For 17 crystals that contain palladium, we calculated the formation energy and volume per atom with PET-OMat-S, using UPET 0.3.1. The results are collected in the table below. No calculation was needed for the mean atomic mass, which is given by the formula.

\begin{tabular}{lrrrr}
\hline
crystal & structure & formation energy (eV/atom) & mean atomic mass (u) & volume per atom (Å³) \\
\hline
SrPdAs & P6\_3/mmc & -0.957 & 89.7 & 24.301 \\
Mg2PdPt & Heusler & -0.794 & 87.5 & 16.039 \\
LaFePdGe2 & F222 & -0.632 & 89.3 & 19.061 \\
Nb4Pd3P8 & P-4m2 & -0.517 & 62.6 & 15.466 \\
TiPdSi2 & P2\_1/m & -0.489 & 52.6 & 15.155 \\
Ni2Pd4SiGe2 & Pm & -0.483 & 79.6 & 14.232 \\
Co2Pd4SiGe2 & Pm & -0.391 & 79.7 & 14.252 \\
AuPdSn2 & P-3m1 & -0.357 & 135.2 & 22.155 \\
CoNiPd2Ge2 & P-6m2 & -0.287 & 79.3 & 13.463 \\
PdSi2 & fluorite & -0.211 & 54.2 & 16.273 \\
Cu3Au4PdSn4 & C2/m & -0.169 & 130.0 & 18.910 \\
AgAuPd2 & Heusler & -0.066 & 129.4 & 16.612 \\
CuPd2Sn & P3m1 & 0.003 & 98.8 & 16.972 \\
Ni5Pd2 & C2/m & 0.029 & 72.3 & 12.179 \\
Co6NiPd & Pm & 0.049 & 64.8 & 11.495 \\
FeCo2Pd & P-6m2 & 0.088 & 70.0 & 12.339 \\
CoPd & R-3m & 0.097 & 82.7 & 13.362 \\
\hline
\end{tabular}

As a rule, the volume per atom tends to be larger where the mean atomic mass is higher. An example that does not fit is CoPd, whose mean atomic mass (82.7 u) is higher than that of PdSi2 (54.2 u), although its volume per atom (13.362 Å³) is smaller than that of PdSi2 (16.273 Å³). The mean atomic mass barely separates SrPdAs and LaFePdGe2, at 89.7 u and 89.3 u. The volume per atom does: 24.301 Å³ against 19.061 Å³.